## Work function and density of states near the Fermi level calculated for films with (100) faces that contain phosphorus

What follows is a table of 6 films with (100) faces that contain phosphorus. The work function and density of states near the Fermi level given for each were calculated in GPAW with PBE. The structures used here are not relaxed with the present method but had been relaxed earlier with PBEsol.

```
crystal	crystal structure	film	work function (eV)	DOS within 0.2 eV of the Fermi level (states/eV per atom)
Ru2AsP(100)	Pmn2_1	4.8 Å	4.7	1.010
TaVP2(100)	Imm2	4.8 Å	4.6	1.080
ZrVP(100)	Pnma	9.8 Å	4.6	0.683
Nb2AsP(100)	Imm2	10.1 Å	4.5	0.590
MoP2(100)	Cmc2_1	9.4 Å	4.4	0.578
SrSnP(100)	–	9 Å, Sn at the surface	3.3	0.355
```

The work function tends to follow the density of states near the Fermi level. Crystals whose density of states near the Fermi level is higher mostly show a larger work function, though not in every case. Exceptions exist, and TaVP2(100) and Ru2AsP(100) provide one. Although TaVP2(100) has the higher density of states near the Fermi level of the two, 1.080 states/eV per atom against 1.010 states/eV per atom, its work function of 4.6 eV is smaller than that of Ru2AsP(100), 4.7 eV. The largest work function in the table belongs to Ru2AsP(100) (4.7 eV), the smallest to SrSnP(100) (3.3 eV).